Table of minimum optical phonon frequency and Fermi velocity for crystals that contain aluminium

This table holds calculated minimum optical phonon frequency and Fermi velocity for 15 crystals that contain aluminium, obtained with r2SCAN in VASP. The mean atomic mass came from the formula, not from the calculations.

```
crystal             min. optical phonon at Γ (cm⁻¹)  mean Fermi velocity (×10⁵ m/s)  mean atomic mass (u)
MgAl2 (CdI2 type)                            134.97                          12.175                  26.1
CrAl3 (Cu3Au type)                           238.71                           6.880                  33.2
TiAl2 (fluorite)                             238.82                           4.608                  33.9
Al2Ni (I4/mmm)                               210.42                           7.979                  37.6
AlNi (C2/m)                                  155.98                           5.008                  42.8
Al2CoCu (P4/mmm)                             157.38                           4.479                  44.1
AlFe3 (Cu3Au type)                           244.82                           3.645                  48.6
Al2Mo (I4/mmm)                               252.54                           3.220                  50.0
TiAl2Ag (P4/mmm)                             149.52                           4.837                  52.4
Al2Cd (CdI2 type)                             65.06                          12.696                  55.5
Al2In (CdI2 type)                             44.78                          13.587                  56.3
Al3Pt (Cu3Au type)                           114.92                           6.806                  69.0
AlRh2 (I4/mmm)                               119.77                           3.349                  77.6
AlCd2 (I4/mmm)                                85.42                          13.421                  83.9
HfAl (P4/mmm)                                236.22                           5.640                 102.7
```

Al2In had the highest Fermi velocity, 13.587 ×10⁵ m/s, and Al2Mo the lowest, 3.220 ×10⁵ m/s. As a tendency, crystals with a higher minimum optical phonon frequency showed a lower Fermi velocity. A counterexample was CrAl3 compared with AlRh2. Its minimum optical phonon frequency of 238.71 cm⁻¹ exceeded the 119.77 cm⁻¹ of AlRh2, but its Fermi velocity of 6.880 ×10⁵ m/s was higher than the 3.349 ×10⁵ m/s of AlRh2.